## Calculated formation energy, volume per atom and band gap for crystals that contain barium

For 9 crystals that contain barium, the formation energy, volume per atom and band gap were calculated with PBEsol, using VASP 6.6.1. The results are collected in the table that follows. Unlike the other columns, the mean atomic mass was not calculated but derived from each formula.

| crystal | formation energy (eV/atom) | mean atomic mass (u) | volume per atom (Å³) | band gap (eV) |
|---|---|---|---|---|
| BaC2S2N2 (C2/c) | -0.4923 | 36.2 | 20.987 | 3.83 |
| BaCaCl2F2 (R3m) | -3.1021 | 47.7 | 23.643 | 5.61 |
| Ba2Zr3SnO9 (P4/mmm) | -3.0875 | 54.1 | 14.456 | 3.09 |
| BaZrS2F2 (P4mm) | -2.4956 | 55.1 | 17.306 | 0.20 |
| Ba2NbO4 (I4/mmm) | -2.9134 | 61.7 | 15.694 | 0.00 |
| Ba3CaPd2O6 (C2) | -2.1047 | 63.4 | 16.033 | 0.46 |
| Ba2ZnHgO4 (P4/mmm) | -1.8088 | 75.6 | 18.337 | 0.00 |
| BaPd2TeC (P4mm) | -0.0933 | 98.0 | 20.599 | 0.00 |
| BaAuAs (P6_3/mmc) | -0.9513 | 136.4 | 26.514 | 0.00 |

Broadly speaking, band gap and mean atomic mass move in opposite directions in this table. The trend fails for BaCaCl2F2 against BaC2S2N2: BaCaCl2F2 leads in band gap (5.61 eV against 3.83 eV), but its mean atomic mass is higher (47.7 u against 36.2 u).

As a rule, PBEsol yields band gaps that are somewhat smaller than the measured values.